TPSS calculations in VASP 6.6.1 gave the degree of spin polarisation near the Fermi level, maximum atomic spin moment and Fermi velocity listed here for 14 crystals that contain nickel. All crystal structures had been relaxed with another method, PBEsol, before these runs.

| crystal | degree of spin polarisation (%) | max. spin moment of an atom (μB) | mean Fermi velocity (×10⁵ m/s) |
|---|---|---|---|
| Ni3Pd (Pmmm) | 78 | 0.7 | 2.39 |
| CoNi2Pd (Pmm2) | 78 | 1.8 | 2.24 |
| NiPd (P-3m1) | 74 | 0.8 | 2.18 |
| CoNi2Pd (P-6m2) | 71 | 1.8 | 2.84 |
| InCo2Ni (I4/mmm) | 71 | 1.4 | 2.56 |
| Ni2Cu (I4/mmm) | 70 | 0.5 | 2.46 |
| NiAg (P4/mmm) | 58 | 0.3 | 3.15 |
| Fe2CoNi (Pmmm) | 55 | 2.5 | 3.16 |
| FeCoNiPd (Pmmm) | 44 | 2.9 | 4.44 |
| FeNi (P4/mmm) | 36 | 2.6 | 4.87 |
| CoNi2Ru (P-6m2) | 35 | 1.8 | 2.58 |
| FeCoNiPt (Pmmm) | 34 | 2.9 | 4.30 |
| MnCoNiPt (Pmm2) | 26 | 3.3 | 2.86 |
| MnNiPdPt (Pmmm) | 1 | 3.6 | 3.66 |

Compare InCo2Ni and CoNi2Ru: nearly equal Fermi velocity (2.56 ×10⁵ m/s, 2.58 ×10⁵ m/s), clearly different degree of spin polarisation near the Fermi level (71 %, 35 %). Crystals with a higher Fermi velocity mostly have a lower degree of spin polarisation near the Fermi level. One exception is FeCoNiPd compared with MnCoNiPt: a higher Fermi velocity (4.44 ×10⁵ m/s against 2.86 ×10⁵ m/s), but a higher degree of spin polarisation near the Fermi level (44 % against 26 %). The degree of spin polarisation near the Fermi level averages 20 % among the 3 crystals that contain platinum and 61 % among the rest.